Listed are 16 films that contain tin and their density of states near the Fermi level and work function. The calculations used PBEsol and were carried out in VASP 6.6.1.

```
crystal           crystal structure                     film  DOS within 0.2 eV of the Fermi level (states/eV per atom)  work function (eV)
Ge2Sn(100)                        –   9 Å, Ge at the surface                                                      0.546                 4.4
CaSn(010)                      Cmcm                    5.7 Å                                                      0.443                 2.5
Ga10Sn3C2(0001)                   –  12 Å, Sn at the surface                                                      0.480                 4.8
Ni8Si2GeSn(010)                   –  10 Å, Sn at the surface                                                      0.630                 4.5
Ti3Sn(0001)                P6_3/mmc                    4.7 Å                                                      1.987                 4.3
NiAg2Sn(100)                 P4/nmm                    6.2 Å                                                      0.525                 4.5
CoCuSn(11-20)              P6_3/mmc                    8.5 Å                                                      1.047                 4.6
AuSn2(001)                     Pbca                   17.7 Å                                                      0.475                 4.3
Sn4As3(10-11)                  R-3m                   10.6 Å                                                      0.412                 4.5
Cu3Sn(0001)                       –   8 Å, Sn at the surface                                                      0.282                 4.5
In2AuSn2(010)                  Fmm2                    9.7 Å                                                      0.442                 4.2
Ge3Sn3Se4O8(010)                  –   7 Å, Se at the surface                                                      0.240                 5.0
MnRh2Sn(110)                Heusler                    6.6 Å                                                      0.717                 4.6
CoPdSn2(10-10)                P-3m1                    6.8 Å                                                      0.664                 4.2
Mg3Sn(0001)                P6_3/mmc                   10.3 Å                                                      0.366                 3.7
HfSn2(0001)                       –  13 Å, Sn at the surface                                                      0.568                 4.1
```

Knowing the work function of a crystal here says little about its density of states near the Fermi level. The work function ranges from 2.5 eV for CaSn(010) to 5.0 eV for Ge3Sn3Se4O8(010).